# Crystals of space group P4/mmm: volume per atom and bulk modulus

The table below holds the volume per atom and bulk modulus for 16 crystals of space group P4/mmm. All values are computed with PBEsol in VASP 6.6.1. Whether each of these crystals can be made is not something these calculations can tell. A few exist only on paper.

| crystal | volume per atom (Å³) | bulk modulus (GPa) |
|---|---|---|
| HfCrC2 | 10.51 | 246.83 |
| AlCoCu2 | 11.42 | 176.42 |
| Sr2TaAlO6 | 12.01 | 181.46 |
| NiMo | 12.74 | 261.62 |
| CuIr2 | 14.98 | 225.27 |
| AlAg | 16.19 | 103.68 |
| BaTaPO2 | 16.89 | 141.90 |
| AlPbS2F | 17.19 | 93.74 |
| RbCu4S3 | 17.32 | 52.15 |
| CaMgS2 | 20.11 | 68.08 |
| Ca2MgSbN | 20.27 | 67.58 |
| Hg2Pd | 21.77 | 87.72 |
| Sr2CaPbO | 25.38 | 49.54 |
| AlTlBi2 | 27.27 | 36.33 |
| Sr2TeO | 28.39 | 45.19 |
| Te | 31.26 | 58.87 |

As a rule, the bulk modulus is lower where the volume per atom is larger, though not in every case. This does not hold for Hg2Pd and RbCu4S3: Hg2Pd has the larger volume per atom of the two, 21.77 Å³ against 17.32 Å³, and still the higher bulk modulus, 87.72 GPa against 52.15 GPa.

The 3 crystals that contain calcium have a mean bulk modulus of 61.73 GPa, the others one of 131.63 GPa. The bulk modulus is highest for NiMo, at 261.62 GPa, and lowest for AlTlBi2, at 36.33 GPa.